For 12 crystals that contain niobium I computed the transverse speed of sound, bulk modulus and Poisson's ratio with PET-OMat-S in UPET, and the results are collected in the table below. The mean atomic mass in the table is not a calculated result but follows directly from the formula.

| crystal | structure | mean atomic mass (u) | transverse speed of sound (km/s) | bulk modulus (GPa) | Poisson's ratio |
|---|---|---|---|---|---|
| ZrTiNb2B8 | Cmmm | 34.3 | 5.97 | 244.85 | 0.159 |
| ZrNb2CN2 | Imm2 | 52.8 | 4.27 | 265.62 | 0.279 |
| NbAl6W | Cmmm | 54.8 | 3.91 | 132.13 | 0.224 |
| TaNbCN | Pmm2 | 75.0 | 4.13 | 301.85 | 0.243 |
| NbCo | CsCl type | 75.9 | 2.30 | 176.89 | 0.383 |
| HfNbSiC | R3m | 77.9 | 2.29 | 166.70 | 0.375 |
| NbCo2Ru | Pmm2 | 78.0 | 3.30 | 220.23 | 0.289 |
| Ta3Nb2WC6 | P-62m | 82.0 | 3.40 | 290.11 | 0.295 |
| NbW2Si3Ge3 | I4mm | 84.7 | 3.72 | 172.91 | 0.198 |
| NbCoRuMo | Pmmm | 87.2 | 2.65 | 229.69 | 0.362 |
| NbCuRhRu | P4mm | 90.1 | 2.63 | 209.36 | 0.347 |
| TaNbBi2 | Cm | 173.0 | 1.60 | 109.85 | 0.369 |

The Poisson's ratio and the transverse speed of sound broadly run against each other here: where the first is higher, the second is usually lower. This does not hold for ZrNb2CN2 and NbW2Si3Ge3: the Poisson's ratio of ZrNb2CN2 is higher (0.279 compared with 0.198), but its transverse speed of sound is higher, 4.27 km/s against 3.72 km/s. A further case that does not fit is NbCo compared with TaNbBi2: even with the higher Poisson's ratio of the two, 0.383 against 0.369, NbCo shows a higher transverse speed of sound of 2.30 km/s, while TaNbBi2 sits at 1.60 km/s. Whether all of these crystals can actually be made is not something these calculations can answer, and some have so far existed only on paper.